## Table of density and band gap for crystals that contain gallium

Calculations with r2SCAN in the unnamed code yield the density and band gap for 8 crystals that contain gallium. These values make up the table.

| crystal | density (g/cm³) | band gap (eV) |
|---|---|---|
| GaP (zinc blende) | 4.13 | 1.8 |
| MgAlGaO4 (Cm) | 4.48 | 4.0 |
| MgGa2O4 (R3m) | 5.28 | 3.3 |
| GaIn3As4 (P3m1) | 5.47 | 0.0 |
| Ga4Sb3As (Cm) | 5.47 | 0.0 |
| GaIn6As7 (R3) | 5.52 | 0.2 |
| GaSb (wurtzite) | 5.52 | 0.4 |
| GaIn (Cmmm) | 6.90 | 0.0 |

Where the band gap is larger, the density is usually lower. One exception is GaIn6As7. Its band gap of 0.2 eV exceeds the 0.0 eV of GaIn3As4, but its density (5.52 g/cm³) is higher than that of GaIn3As4 (5.47 g/cm³). A further exception appears when GaSb is compared with Ga4Sb3As. Here GaSb shows the larger band gap (0.4 eV against 0.0 eV). Yet its density of 5.52 g/cm³ is higher than the 5.47 g/cm³ found for Ga4Sb3As. Averaged over the 3 crystals that contain indium, the band gap is 0.1 eV. For the remaining crystals the mean is 1.9 eV.